Calculated values of ionisation energy, minimum direct gap and electron affinity for 7 films with (11-20) faces that contain sulfur are given below. All runs used PBEsol in PySCF 2.15.1. Before these runs, the structures had been relaxed using PBE.

<table>
<tr><th>crystal</th><th>crystal structure</th><th>film</th><th>ionisation energy (eV)</th><th>minimum direct gap (eV)</th><th>electron affinity (eV)</th></tr>
<tr><td>La2Se2S(11-20)</td><td>P-6m2</td><td>9.3 Å</td><td>3.757</td><td>1.020</td><td>2.7</td></tr>
<tr><td>CdHgS2(11-20)</td><td>R3m</td><td>6.3 Å</td><td>5.704</td><td>1.295</td><td>4.4</td></tr>
<tr><td>Sn2Pb3Se3S2(11-20)</td><td>R-3m</td><td>4.3 Å</td><td>4.817</td><td>1.391</td><td>3.4</td></tr>
<tr><td>Hg3TeSeS(11-20)</td><td>P3m1</td><td>4.5 Å</td><td>5.299</td><td>1.298</td><td>4.0</td></tr>
<tr><td>Cd2SeS(11-20)</td><td>R3m</td><td>6.4 Å</td><td>5.733</td><td>1.588</td><td>4.1</td></tr>
<tr><td>SnPb2TeS2(11-20)</td><td>P3m1</td><td>8.7 Å</td><td>4.321</td><td>1.043</td><td>3.4</td></tr>
<tr><td>Pb3SeS2(11-20)</td><td>P-3m1</td><td>8.6 Å</td><td>4.690</td><td>1.310</td><td>3.4</td></tr>
</table>

In most cases, a crystal with a higher ionisation energy also showed a larger minimum direct gap. One case ran the other way: CdHgS2(11-20), with the higher ionisation energy (5.704 eV against 4.817 eV for Sn2Pb3Se3S2(11-20)), had a minimum direct gap of 1.295 eV, smaller than the 1.391 eV of Sn2Pb3Se3S2(11-20). Although the ionisation energy was almost equal for CdHgS2(11-20) and Cd2SeS(11-20) (5.704 eV, 5.733 eV), the minimum direct gap was 1.295 eV for CdHgS2(11-20) and 1.588 eV for Cd2SeS(11-20).